# Table of gap between filled and empty levels and maximum atomic spin moment: point defects in crystals that contain oxygen

For 10 point defects in crystals that contain oxygen, GPAW calculations at the PBEsol level give the gap between filled and empty levels and maximum atomic spin moment shown below.

| crystal | crystal structure | defect | gap between filled and empty levels (eV) | max. spin moment of an atom (μB) |
|---|---|---|---|---|
| ZrMnO3 | R3c | He interstitial, cell of 41 atoms | 1.54 | 4.2 |
| Fe2TeSO8F2 | C2 | O interstitial, cell of 29 atoms | 0.64 | 3.9 |
| FeBO3 | R-3c | Mg-doped, cell of 40 atoms | 0.00 | 3.7 |
| CuCrO2 | C2/m | Cr-on-Cu antisite, cell of 32 atoms | 0.59 | 3.4 |
| Ti3Ag2P6TeO24 | R3 | P vacancy (site 2 of 2), cell of 35 atoms | 0.00 | 0.4 |
| La2TaNbO8 | C2 | As-doped, cell of 24 atoms | 0.31 | 0.3 |
| YAl3O6 | R3 | 8.33% Ge | 0.02 | 0.2 |
| Zn4SiSnO8 | I-4 | Zn vacancy, cell of 27 atoms | 0.00 | 0.2 |
| WMoO6 | P4/n | 8.33% N | 0.00 | 0.2 |
| MgZn4O5 | Cm | N-doped, cell of 30 atoms | 0.00 | 0.1 |

The gap between filled and empty levels is mostly larger where the maximum atomic spin moment is larger. Against this tendency, the maximum atomic spin moment of Mg-doped FeBO3 exceeds that of As-doped La2TaNbO8 (3.7 μB against 0.3 μB), while its gap between filled and empty levels is smaller: 0.00 eV against 0.31 eV.